## Table of formation energy and net spin moment per atom for crystals that contain antimony

Listed here are the formation energy and net spin moment per atom of 12 crystals that contain antimony, each value calculated with PBE in VASP.

```
crystal      structure  formation energy (eV/atom)  net moment per atom (μB)
GdCuSb        P6_3/mmc                      -0.697                       2.5
Ti5Fe3NiSb4        R3m                      -0.421                       0.2
Mg2NiAgSb2       I-4c2                      -0.264                       0.0
NaCo4Sb12         Im-3                      -0.200                       0.0
Co3PdSb8           R-3                      -0.136                       0.0
Mn8PdSi2Sb4      I-42m                      -0.108                       1.3
AlFe6SbN2        Fm-3m                      -0.084                       1.1
VNi2Sb         Heusler                      -0.055                       0.4
CrFe4Sb10         P2/m                      -0.002                       0.4
Fe3Pt3SbAs2      P-62m                       0.063                       0.9
Ni8Pb2Sb        P4/mmm                       0.095                       0.0
TlFe2Sb2          I4cm                       0.265                       0.8
```

In this table the highest formation energy belongs to TlFe2Sb2, with 0.265 eV/atom, and the lowest formation energy to GdCuSb, with -0.697 eV/atom. Sorting the crystals by formation energy does not bring their net spin moment per atom into any recognisable order.